The entries of the following table give the bulk modulus, Debye temperature and density of 17 crystals that contain cadmium, as computed with PBE in VASP 6.6.1. The column for the mean atomic mass requires no calculation, as its values are determined by the chemical formula alone.

| crystal | structure | mean atomic mass (u) | bulk modulus (GPa) | elastic Debye temperature (K) | density (g/cm³) |
|---|---|---|---|---|---|
| Cd2Pt | antifluorite | 139.97 | 81.00 | 143.64 | 10.332 |
| ZnCd2Te2S | P3m1 | 96.24 | 39.88 | 156.61 | 5.208 |
| CdSb2 | Pna2_1 | 118.64 | 32.30 | 165.66 | 5.303 |
| ScInCdSe4 | P222 | 84.01 | 26.56 | 166.55 | 4.579 |
| CdHgSeS | P3m1 | 106.01 | 46.85 | 168.71 | 6.189 |
| ZnCd2HgSe4 | P3m1 | 100.83 | 45.98 | 178.30 | 5.877 |
| CdO | wurtzite | 64.20 | 92.23 | 227.49 | 6.243 |
| MgCdSeS | P3m1 | 61.94 | 48.97 | 231.87 | 3.903 |
| Cd4Se3S | Pm-3m | 89.83 | 63.77 | 248.39 | 6.493 |
| Zn3CdSe2S2 | Pm | 66.33 | 57.79 | 266.43 | 4.724 |
| ZnBe2CdTeSe3 | Pmm2 | 70.04 | 56.97 | 280.09 | 5.061 |
| Ba3CdO4 | Pm-3m | 73.55 | 71.31 | 296.41 | 5.988 |
| GaCd2Ni3 | P4/mmm | 78.44 | 121.18 | 296.95 | 9.064 |
| Zn3CdS4 | P-43m | 54.60 | 65.44 | 309.21 | 4.205 |
| Mg3Zn2CdS6 | P3m1 | 42.37 | 58.90 | 313.28 | 3.118 |
| ZrCdCu2 | Heusler | 82.68 | 114.15 | 322.45 | 8.318 |
| Mg2ZnCdO4 | Pm | 36.30 | 110.37 | 402.46 | 4.511 |

Sorting the crystals by mean atomic mass reveals a general tendency for the Debye temperature to be lower where the mean atomic mass is higher. A counterexample is provided by ZrCdCu2, whose mean atomic mass of 82.68 u is higher than the 61.94 u of MgCdSeS, while its Debye temperature of 322.45 K is higher than that of MgCdSeS, which is 231.87 K. Comparing ScInCdSe4 with ZrCdCu2 is instructive here: their mean atomic mass differs only slightly, 84.01 u against 82.68 u, while their Debye temperature is clearly different, 166.55 K against 322.45 K. At 402.46 K, the Debye temperature of Mg2ZnCdO4 is highest among these crystals, and at 143.64 K, that of Cd2Pt is lowest.